**Surface energy, minimum direct gap and electron affinity of selected films with (100) faces**

Here are surface energy, minimum direct gap and electron affinity of 11 films with (100) faces. Every number comes from a PBEsol calculation in Quantum ESPRESSO 7.5.

| crystal | crystal structure | film | surface energy (J/m²) | minimum direct gap (eV) | electron affinity (eV) |
|---|---|---|---|---|---|
| Y2Si3N4O3(100) | P-42_1m | 11.4 Å | 2.582 | 1.67 | 3.0 |
| ZnGeN2(100) | Pna2_1 | 5.5 Å | 1.583 | 1.66 | 4.1 |
| Zn4CdSe4S(100) | Imm2 | 4.0 Å | 0.340 | 2.34 | 3.5 |
| Ca2SnO4(100) | Pbam | 8.6 Å | 1.617 | 1.83 | 3.9 |
| Al2InSbAs2(100) | Imm2 | 4.2 Å | 0.527 | 1.43 | 3.8 |
| GeO2(100) | P4_2/mnm | 6.6 Å | 1.059 | 2.39 | 6.2 |
| GaB2N3(100) | Imm2 | 6.8 Å | 1.796 | 2.26 | 3.7 |
| CsTlP2S6(100) | Imm2 | 10.6 Å | 0.101 | 1.64 | 4.1 |
| Al2In3P5(100) | I-4m2 | 8.1 Å | 0.781 | 1.43 | 4.2 |
| ZrSiO4(100) | I-4m2 | 3.7 Å | 0.721 | 4.07 | 3.6 |
| Ag2S(100) | Cmcm | 4.6 Å | 0.331 | 2.16 | 3.5 |

Of all entries, Y2Si3N4O3(100) has the highest surface energy, at 2.582 J/m². CsTlP2S6(100) has the lowest, at 0.101 J/m². Sorted by surface energy, the minimum direct gap values are scattered without a clear pattern. For the 3 entries that contain nitrogen, the average surface energy comes to 1.987 J/m², and for the remainder to 0.685 J/m².